Below you'll find the density, mean nearest-neighbour distance and lattice parameter c of 11 crystals of space group P-4m2 that contain oxygen. Everything was calculated in VASP 6.6.1 at the SCAN level. Just to be clear, the mean atomic mass comes from the formula, not from the calculations.

| crystal | density (g/cm³) | mean nearest-neighbour distance (Å) | mean atomic mass (u) | c (Å) |
|---|---|---|---|---|
| HfSnO4 | 8.93 | 2.024 | 60.2 | 5.33 |
| ZrHfO4 | 8.35 | 2.055 | 55.6 | 5.20 |
| LuNbO4 | 8.25 | 2.062 | 55.3 | 5.33 |
| HfGeO4 | 8.39 | 1.925 | 52.5 | 5.38 |
| LaNbO4 | 6.53 | 2.148 | 49.3 | 5.77 |
| HfTiO4 | 7.78 | 1.968 | 48.4 | 5.16 |
| YNbO4 | 5.96 | 2.091 | 41.0 | 5.39 |
| NbVO4 | 5.77 | 1.972 | 34.6 | 5.07 |
| ScNbO4 | 5.30 | 2.009 | 33.6 | 5.19 |
| NbAlO4 | 5.21 | 1.893 | 30.6 | 5.15 |
| MgZnO2 | 4.30 | 1.963 | 30.4 | 4.49 |

There's a general trend here: the larger the mean nearest-neighbour distance, the larger the lattice parameter c, more or less. It doesn't hold for ScNbO4 compared with HfGeO4. Its mean nearest-neighbour distance is larger (2.009 Å against 1.925 Å), yet its lattice parameter c, at 5.19 Å, is smaller than that of HfGeO4, at 5.38 Å. Here's a clean series where only one element changes down the group: ScNbO4 5.19 Å, YNbO4 5.39 Å, LaNbO4 5.77 Å. Lattice parameter c climbs at each step.